## Substitution energy and maximum atomic spin moment of iridium-doped crystals

Here you will find calculated values of the substitution energy and maximum atomic spin moment for 8 iridium-doped crystals. The calculations were done with r2SCAN in the unnamed code.

```
crystal	crystal structure	defect	substitution energy (eV)	max. spin moment of an atom (μB)
AlRu	CsCl type	Ir-doped, cell of 32 atoms	2.13	1.07
NbAlCo2	Heusler	Ir-doped, cell of 32 atoms	-0.69	1.28
TaNO	C2/m	Ir-doped, cell of 36 atoms	8.02	0.75
Si3N4	P6_3/m	Ir-doped, cell of 42 atoms	7.81	0.39
TaCo2	cubic Laves	Ir-doped, cell of 24 atoms	-0.68	1.60
SnS	Pnma	Ir-doped, cell of 32 atoms	2.38	0.46
TaAlCo2	Heusler	Ir-doped, cell of 32 atoms	-0.66	1.25
Co	hcp	Ir-doped, cell of 36 atoms	-0.03	1.84
```

The largest maximum atomic spin moment in the table belongs to Ir-doped Co, at 1.84 μB. The smallest belongs to Ir-doped Si3N4, at 0.39 μB. In most cases, a crystal whose maximum atomic spin moment is larger has a substitution energy that is lower, although there are exceptions. Ir-doped Co and Ir-doped NbAlCo2 go against this tendency. The maximum atomic spin moment of Ir-doped Co (1.84 μB) is larger than that of Ir-doped NbAlCo2 (1.28 μB), yet its substitution energy (−0.03 eV) is higher than the substitution energy of Ir-doped NbAlCo2 (−0.69 eV). If the table is split into the 4 crystals that contain cobalt and the rest, the mean maximum atomic spin moment is 1.49 μB for the first group and 0.67 μB for the second.

The energies listed are for neutral defects. Atoms added or removed are exchanged with the pure elements.